A table of formation energy and degree of spin polarisation near the Fermi level for crystals of four elements

Below are 16 crystals of four elements with their formation energy and degree of spin polarisation near the Fermi level, each calculated with PBE+D3(BJ) using GPAW.

| crystal | structure | formation energy (eV/atom) | degree of spin polarisation (%) |
|---|---|---|---|
| ReWTe2Se2 | P-6m2 | -0.0757 | 7 |
| MnFeTeSe | Pmm2 | -0.1823 | 24 |
| NiPSeS2 | C2 | -0.2624 | 1 |
| VPd2Te4Se2 | P3m1 | -0.2866 | 49 |
| VPSe2S2 | P3m1 | -0.3159 | 13 |
| Ni2PBr2Cl | Pmm2 | -0.3675 | 1 |
| TaFeP2Cl2 | P-6m2 | -0.4294 | 15 |
| NbFeAs2Cl2 | P-6m2 | -0.4868 | 23 |
| VSnSe3S | Cm | -0.5030 | 37 |
| ScCuPCl | R3m | -0.7323 | 48 |
| TiVTe2S2 | P3m1 | -0.7949 | 34 |
| TiVSe2S2 | P2/m | -1.0459 | 28 |
| HfVSe2S2 | P-3m1 | -1.0562 | 69 |
| ZrVSe2S2 | P3m1 | -1.1117 | 64 |
| Sr2CoBr2O2 | I4/mmm | -2.0712 | 80 |
| Sr2FeBr2O2 | I4/mmm | -2.1468 | 72 |

The 5 crystals that contain phosphorus have a mean degree of spin polarisation near the Fermi level of 16 %, and the others one of 44 %. Crystals with a higher degree of spin polarisation near the Fermi level mostly have a lower formation energy, though the trend is not strict. The trend does not hold for MnFeTeSe and Ni2PBr2Cl. With 24 % against 1 %, MnFeTeSe has the higher degree of spin polarisation near the Fermi level, and still its formation energy, at -0.1823 eV/atom, is higher than that of Ni2PBr2Cl, at -0.3675 eV/atom.